Calculated lattice parameter a and band gap of crystals of space group I-4

This table gathers calculated values of lattice parameter a and band gap for 14 crystals of space group I-4. The calculations used r2SCAN+D3(BJ) and were run in the unnamed code. We list the mean atomic mass for reference. It follows from the formula.

| crystal | mean atomic mass (u) | a (Å) | band gap (eV) |
|---|---|---|---|
| MgZnCd2Te4 | 103 | 6.38 | 1.799 |
| GaInAg2Se4 | 90 | 6.05 | 0.650 |
| Ga2CuAgSe4 | 78 | 5.75 | 0.640 |
| BaCaW2S8 | 67 | 6.33 | 1.432 |
| BeCdSn2P4 | 60 | 5.61 | 1.194 |
| NbSbS4 | 57 | 5.53 | 0.616 |
| Ba2SiGeN4 | 54 | 5.67 | 2.807 |
| Cd2SiGeN4 | 48 | 4.85 | 1.759 |
| Sr2SiGeN4 | 41 | 5.53 | 4.054 |
| Sc2TaVO8 | 37 | 4.92 | 2.806 |
| Al2GaInN4 | 37 | 4.55 | 2.608 |
| Ca2SiGeN4 | 30 | 5.32 | 4.391 |
| Mg2SiGeN4 | 26 | 4.62 | 4.087 |
| LiGeBO4 | 22 | 4.48 | 5.563 |

The band gap is largest for LiGeBO4 (5.563 eV) and smallest for NbSbS4 (0.616 eV). The mean atomic mass and the band gap broadly move in opposite directions: where the mean atomic mass is higher, the band gap is mostly smaller.

Compare MgZnCd2Te4 and NbSbS4: the mean atomic mass is higher for MgZnCd2Te4 (103 u against 57 u), while the band gap of MgZnCd2Te4 is larger (1.799 eV against 0.616 eV). The series Mg2SiGeN4 4.087 eV, Ca2SiGeN4 4.391 eV, Sr2SiGeN4 4.054 eV, Ba2SiGeN4 2.807 eV gives a band gap without a consistent direction.